### Static permittivity, mean nearest-neighbour distance, electronic permittivity and minimum direct gap of crystals of three elements

The table lists the static permittivity, mean nearest-neighbour distance, electronic permittivity and minimum direct gap of 7 crystals of three elements, calculated with LDA in Quantum ESPRESSO.

| crystal | structure | static relative permittivity | mean nearest-neighbour distance (Å) | electronic relative permittivity | minimum direct gap (eV) |
|---|---|---|---|---|---|
| CsICl2 | R-3m | 7.73 | 2.76 | 3.90 | 2.38 |
| CaClF | half-Heusler | 13.98 | 2.61 | 2.88 | 6.04 |
| Al4AsP3 | P3m1 | 10.86 | 2.37 | 8.73 | 1.93 |
| GaAlP2 | P3m1 | 11.50 | 2.34 | 9.51 | 1.56 |
| Zn2SeS | P3m1 | 9.33 | 2.32 | 6.73 | 1.46 |
| LiNbO2 | P6_3/mmc | 14.49 | 2.09 | 8.53 | 1.68 |
| BaTiO3 | R3m | 87.67 | 2.06 | 6.20 | 2.35 |

BaTiO3 has the highest static permittivity in the table (87.67), and CsICl2 has the lowest static permittivity (7.73). For most crystals, the higher the static permittivity, the smaller the mean nearest-neighbour distance. Compare CaClF and Zn2SeS. With 13.98, the static permittivity of CaClF is higher than the 9.33 of Zn2SeS, yet its mean nearest-neighbour distance, 2.61 Å, is larger than 2.32 Å.